Below we give the density, lattice thermal conductivity at 300 K and mean nearest-neighbour distance for 12 crystals of space group R-3m that contain oxygen, as calculated with PET-OMat-S in UPET.

```
crystal,density (g/cm³),lattice thermal conductivity at 300 K (W/(m K)),mean nearest-neighbour distance (Å)
KLaO2,4.593,4.1,2.5760
KYO2,4.051,7.2,2.4421
NaScO2,3.451,9.8,2.2255
NaRhO2,5.890,30.8,2.1652
SrHgO2,6.290,8.4,2.1381
Mg3Zn2O5,4.772,7.0,2.1343
GaAgO2,6.955,18.0,2.0491
NaCoO2,4.919,26.2,2.0483
LaCuO2,5.325,12.4,1.9745
Al2CO,3.353,11.7,1.9692
GaCuO2,6.027,18.3,1.9055
B6O,2.597,207.8,1.5830
```

The lattice thermal conductivity at 300 K ranges from 4.1 W/(m K) for KLaO2 to 207.8 W/(m K) for B6O. The mean nearest-neighbour distance and the lattice thermal conductivity at 300 K run in opposite directions: where the mean nearest-neighbour distance is larger, the lattice thermal conductivity at 300 K is usually lower.

Compared with Al2CO, NaRhO2 has a larger mean nearest-neighbour distance (2.1652 Å against 1.9692 Å), yet a higher lattice thermal conductivity at 300 K (30.8 W/(m K) against 11.7 W/(m K)), contrary to the trend. Another exception involves Mg3Zn2O5 and NaScO2. Here NaScO2 shows the larger mean nearest-neighbour distance, 2.2255 Å against 2.1343 Å, and nevertheless a higher lattice thermal conductivity at 300 K, 9.8 W/(m K) against 7.0 W/(m K) for Mg3Zn2O5.